Results table: outward shift of the neighbours, defect formation energy and maximum shift of a host atom of point defects in crystals that contain silver

For 8 point defects in crystals that contain silver, the outward shift of the neighbours, defect formation energy and maximum shift of a host atom were calculated in VASP at the PBE level and are listed below.

```
crystal     crystal structure                                             defect  mean outward shift of neighbours (Å)  defect formation energy (eV)  max. shift of a host atom (Å)
Li2Cd4AgAu                R3m                Li-on-Ag antisite, cell of 32 atoms                                   0.0                         −0.70                           0.37
La3AgGeS7                P6_3   Ag-on-S antisite (site 2 of 3), cell of 24 atoms                                  −0.3                          3.77                           0.26
SrAg2                    Imma                       Sr vacancy, cell of 23 atoms                                   0.0                          1.29                           0.12
LaAgO2                   R-3m                Ag-on-La antisite, cell of 28 atoms                                   0.0                          9.59                           0.57
In2CuAgS4                 I-4                       Ag vacancy, cell of 31 atoms                                  −0.1                          0.75                           0.12
AlAg                     R-3m                       Al vacancy, cell of 31 atoms                                   0.0                          0.59                           0.03
Li2Al3AgO6               C2/m  Li-on-Al antisite (site 1 of 2), cell of 36 atoms                                   0.2                          4.45                           0.41
AlAgO2                   R-3m                        O vacancy, cell of 27 atoms                                  −0.1                          4.40                           0.55
```

As a general tendency, a higher defect formation energy goes with a larger maximum shift of a host atom in this table. One exception: the Sr vacancy in SrAg2 has the higher defect formation energy (1.29 eV against −0.70 eV for the Li-on-Ag antisite in Li2Cd4AgAu), yet its maximum shift of a host atom (0.12 Å) is smaller than that of the Li-on-Ag antisite in Li2Cd4AgAu (0.37 Å).